## The effective electron mass and band gap of crystals that contain chlorine from calculation

This table covers 16 crystals that contain chlorine. For each of them it gives the effective electron mass and band gap. The values come from SCAN calculations run in VASP 6.6.1.

```
crystal             structure  electron mass (mₑ)  band gap (eV)
AlAuAsCl                  R3m                0.26           1.20
CsPbCl3      cubic perovskite                0.27           2.30
Mg4AsBr3Cl2             P-62m                0.29           2.65
Mg2PCl                   P3m1                0.31           2.35
Mg4AsCl5                P-62m                0.32           3.17
KCdCClO3                P-6m2                0.36           2.09
Rb2AgBiCl6              Fm-3m                0.38           1.96
MgCl2                  rutile                0.39           5.59
KAgCl2                  P-3m1                0.39           3.12
PbClF                  P4/nmm                0.44           3.76
Ca3SbCl3                Pm-3m                0.46           2.15
RbZn2BCl2O3               R32                0.49           4.30
K2SnCl6                P2_1/c                0.78           3.39
CaCl2                  rutile                0.88           5.93
BaCl2                fluorite                0.95           6.08
CsClO3                    R3m                1.38           5.90
```

Crystals with a larger effective electron mass mostly have a larger band gap as well. Ca3SbCl3 and Mg4AsCl5 go against this tendency. Ca3SbCl3 has the larger effective electron mass, 0.46 mₑ against 0.32 mₑ. Yet its band gap is smaller, 2.15 eV against 3.17 eV. The largest band gap in the table belongs to BaCl2, with 6.08 eV. The smallest belongs to AlAuAsCl, with 1.20 eV.